### Sheets that contain iodine: electron affinity and band gap

Here are the electron affinity and band gap of 15 sheets that contain iodine, as obtained from HSE06@PBE calculations with GPAW. All geometries come from an earlier relaxation with PBEsol.

| crystal | electron affinity (eV) | band gap (eV) |
|---|---|---|
| ZnSnI6 | 5.0 | 1.69 |
| ZnSnI4Br2 | 4.9 | 2.03 |
| ZnSnI2Br4 | 4.8 | 2.52 |
| ZnHgI4 | 4.6 | 1.89 |
| TeI | 4.3 | 1.51 |
| MgCdI3Cl | 3.6 | 3.05 |
| BiI3 | 3.6 | 3.30 |
| BiSbI6 | 3.6 | 2.94 |
| MgCdI4 | 3.6 | 3.23 |
| Mg2Cd2I5Cl3 | 3.6 | 3.05 |
| PbI2 | 3.5 | 3.19 |
| SnI2 | 3.5 | 2.64 |
| MgCdICl3 | 3.1 | 4.42 |
| InI | 2.5 | 2.54 |
| CaI2 | 2.2 | 5.07 |

The band gap and the electron affinity tend to move in opposite directions in this table. BiI3 has a larger band gap than InI (3.30 eV vs. 2.54 eV), yet the electron affinity of BiI3 is larger: 3.6 eV vs. 2.5 eV.